### Elastic constant C11, density and elastic constant C13 for a set of crystals of space group P-6m2

The 12 crystals of space group P-6m2 in the table are listed with their elastic constant C11, density and elastic constant C13. These were obtained from calculations with LDA in SIESTA.

| crystal | C11 (GPa) | density (g/cm³) | C13 (GPa) |
|---|---|---|---|
| TaCo6W | 542.1 | 13.5 | 191.5 |
| ZnSiN2 | 255.8 | 4.5 | 11.3 |
| TiWSi2 | 245.2 | 8.3 | 158.6 |
| Ag3Pd | 241.6 | 11.5 | 101.1 |
| Zn3Pd | 212.5 | 9.4 | 109.8 |
| WMoTe2Se2 | 178.4 | 8.8 | 16.6 |
| WPI | 164.3 | 9.6 | 38.1 |
| Sc3Hf | 134.9 | 6.0 | 43.1 |
| WSnSe4 | 122.5 | 7.8 | 29.9 |
| Al2SeS | 105.7 | 3.0 | 12.0 |
| MgZnSe2 | 89.3 | 4.5 | 37.5 |
| Sn2SbBr | 56.5 | 6.0 | 36.5 |

Crystals with a higher elastic constant C13 mostly have a higher density as well. An exception: Sc3Hf, with a higher elastic constant C13 than WMoTe2Se2 (43.1 GPa against 16.6 GPa), has a density of 6.0 g/cm³, which is lower than the 8.8 g/cm³ of WMoTe2Se2. Another counterexample: the elastic constant C13 is higher for TiWSi2 (158.6 GPa) than for WPI (38.1 GPa), whereas the density is lower for TiWSi2 (8.3 g/cm³) than for WPI (9.6 g/cm³). WPI and MgZnSe2 have nearly the same elastic constant C13 (38.1 GPa and 37.5 GPa) but clearly different values of density (9.6 g/cm³ and 4.5 g/cm³). Highest value of elastic constant C13: TaCo6W, 191.5 GPa. Lowest value: ZnSiN2, 11.3 GPa. Averaged over the 4 crystals that contain selenium, the elastic constant C13 is 24.0 GPa. Averaged over the others, it is 86.2 GPa.